**Calculated ionisation energy and band gap of films that contain barium**

Below are 7 films that contain barium with their ionisation energy and band gap. Every value comes from a PBE calculation in SIESTA 5.4.2.

| crystal | crystal structure | film | ionisation energy (eV) | band gap (eV) |
|---|---|---|---|---|
| BaSiN2(001) | Cmce | 11.5 Å | 2.7 | 2.23 |
| Ba2SnO4(001) | I4/mmm | 13.3 Å | 3.3 | 2.28 |
| BaTe(110) | rock salt | 9.8 Å | 3.8 | 2.21 |
| BaHCl(100) | P4/nmm | 11.1 Å | 4.5 | 3.91 |
| Ba2YTaO6(110) | Fm-3m | 6.0 Å | 4.7 | 2.53 |
| BaTa2O6(100) | Pbam | 12.2 Å | 5.6 | 2.52 |
| BaI2(001) | Pnma | 16.3 Å | 5.9 | 4.00 |

In general, the band gap is larger where the ionisation energy is higher, though not in every case. The tendency does not hold for BaTa2O6(100) and BaHCl(100). The ionisation energy of BaTa2O6(100) is higher (5.6 eV against 4.5 eV), but its band gap is smaller (2.52 eV against 3.91 eV). BaI2(001) has the highest ionisation energy in the table, 5.9 eV, and BaSiN2(001) has the lowest, at 2.7 eV.